## Crystals that contain platinum: minimum direct gaps

Calculated values of the minimum direct gaps for 7 crystals that contain platinum are collected in the table. The calculations used LDA in VASP. Structures were not relaxed with the method used here but earlier, with rVV10. Unlike the other columns, the mean atomic mass is not calculated but taken from the formula.

```
crystal      structure  minimum direct gap (eV)  mean atomic mass (u)
Pt2Sn2Se5S3         Pm                    0.905                    93
Pt4SeS3O4         P3m1                    0.675                    85
ZrPtS4            C2/m                    0.580                    69
ZrPtS4            P2/m                    0.724                    69
PdPtTe4O10         P-1                    0.409                    61
PdPtSe4O10         P-1                    0.537                    49
PdPtS4O10          P-1                    0.368                    37
```

In most cases, a crystal with a larger minimum direct gap also has a higher mean atomic mass. Compare ZrPtS4 (P2/m) with Pt4SeS3O4. The minimum direct gap of ZrPtS4 (P2/m) is larger (0.724 eV against 0.675 eV), while its mean atomic mass is lower (69 u against 85 u). Averaged over the 3 crystals that contain palladium, the minimum direct gap is 0.438 eV, compared with 0.721 eV for the rest.